**Maximum shift of a host atom and gap between filled and empty levels in a set of point defects in crystals that contain nitrogen**

Here are 9 point defects in crystals that contain nitrogen. For each one the table gives the maximum shift of a host atom and gap between filled and empty levels. These are calculated values, from PBE runs in VASP 6.6.1.

| crystal | crystal structure | defect | max. shift of a host atom (Å) | gap between filled and empty levels (eV) |
|---|---|---|---|---|
| ScAlGa2N4 | R3m | Al-on-Ga antisite (site 1 of 2), +0.8% biaxial strain in the (0001) plane, cell of 32 atoms | 0.043 | 1.25 |
| GaAlN2 | P3m1 | N vacancy (site 4 of 6), cell of 47 atoms | 0.078 | 0.00 |
| Sc4AlN5 | C2/m | N vacancy (next to 6 Sc), cell of 29 atoms | 0.084 | 0.00 |
| Ga3NO3 | R-3m | N vacancy, cell of 27 atoms | 0.104 | 0.00 |
| ScAlN2 | P3m1 | Sc vacancy (site 4 of 4), cell of 47 atoms | 0.215 | 0.21 |
| GaInN2 | P3m1 | In vacancy, −1% biaxial strain in the (0001) plane, cell of 35 atoms | 0.253 | 0.05 |
| Si3N4 | P31c | Si interstitial, cell of 29 atoms | 0.285 | 0.81 |
| Li4IN | R-3m | Li vacancy (6-fold site), cell of 23 atoms | 0.646 | 0.00 |
| Si2Ge3SnN8 | Pm | Cu interstitial, cell of 29 atoms | 2.143 | 0.16 |

The gap between filled and empty levels says little about the maximum shift of a host atom here. The two do not follow each other in any clear way.